### Summary of calculated maximum gap near the Fermi level and distance to the site's neighbours in point defects in crystals that contain oxygen

For 13 point defects in crystals that contain oxygen, the table gives the maximum gap near the Fermi level and distance to the site's neighbours. These are calculated values, obtained with HSE06 in the unnamed code.

```
crystal   crystal structure                      defect  max. gap near the Fermi level (eV)  mean distance to neighbours (Å)
HfNb3O6                 R-3   Y-doped, cell of 40 atoms                               1.267                             2.22
SrTiO3               I4/mcm  Mo-doped, cell of 40 atoms                               1.733                             1.99
TaNO                 P2_1/c                     6.25% P                               2.207                             2.36
KNbO3                  Amm2  Cl-doped, cell of 40 atoms                               2.758                             2.53
HfO2               P4_2/nmc   V-doped, cell of 48 atoms                               2.981                             1.81
SiO2                 rutile                      25% Se                               3.198                             1.96
SnO2                   Pbcn                    12.5% Mn                               3.442                             1.93
MgAl2O4              spinel                    12.5% Se                               3.607                             2.34
MgO               rock salt                    12.5% Nb                               3.993                             2.22
In2Si2O7               C2/m  Bi-doped, cell of 33 atoms                               4.441                             2.36
YVO4                 I4_1/a  Ta-doped, cell of 24 atoms                               4.591                             1.86
CaTa4O11             P6_322  Nb-doped, cell of 32 atoms                               4.933                             1.98
Y2O3                   C2/m  Lu-doped, cell of 30 atoms                               5.627                             2.34
```

We see no clear trend linking the maximum gap near the Fermi level to the distance to the site's neighbours in this set. In this table, Lu-doped Y2O3 has the largest maximum gap near the Fermi level, at 5.627 eV, and Y-doped HfNb3O6 the smallest, at 1.267 eV.